What follows is a table of 12 crystals of space group R-3c, each given with its shear modulus, density, longitudinal speed of sound and mean nearest-neighbour distance. None of these figures was measured: they come from calculations with r2SCAN, carried out in VASP 6.6.1.

```
crystal  shear modulus (GPa)  density (g/cm³)  longitudinal speed of sound (km/s)  mean nearest-neighbour distance (Å)
Al2O3                  168.4            3.994                               11.01                                 1.86
La2O3                   41.9            6.160                                5.14                                 2.40
SO3                    231.1            4.322                               10.87                                 1.67
Sr3As2                  14.8            3.671                                3.81                                 3.08
CdSiO3                 129.2            6.788                                7.96                                 1.90
SeO3                   146.0            5.521                                7.83                                 1.81
LaAlO3                  86.2            6.529                                6.97                                 2.03
AlF3                    70.6            3.260                                6.59                                 1.80
InF3                    22.4            4.884                                3.33                                 2.08
Ga2O3                  101.7            6.407                                7.59                                 1.93
TeO3                   117.3            6.348                                6.52                                 1.91
WO3                     70.8            7.324                                4.47                                 1.91
```

Broadly speaking, shear modulus and longitudinal speed of sound increase together in this table. One departure from the rule concerns TeO3 and LaAlO3. Although TeO3 has the higher shear modulus (117.3 GPa, compared with 86.2 GPa), its longitudinal speed of sound of 6.52 km/s is lower than the 6.97 km/s of LaAlO3.

A mean shear modulus of 121.4 GPa is found for the 9 entries that contain oxygen, compared with 35.9 GPa for the rest. The highest shear modulus in the table belongs to SO3 (231.1 GPa), the lowest to Sr3As2 (14.8 GPa). The sequence SO3 231.1 GPa, SeO3 146.0 GPa, TeO3 117.3 GPa exchanges one element for the next one down its group, and the shear modulus decreases steadily along the way.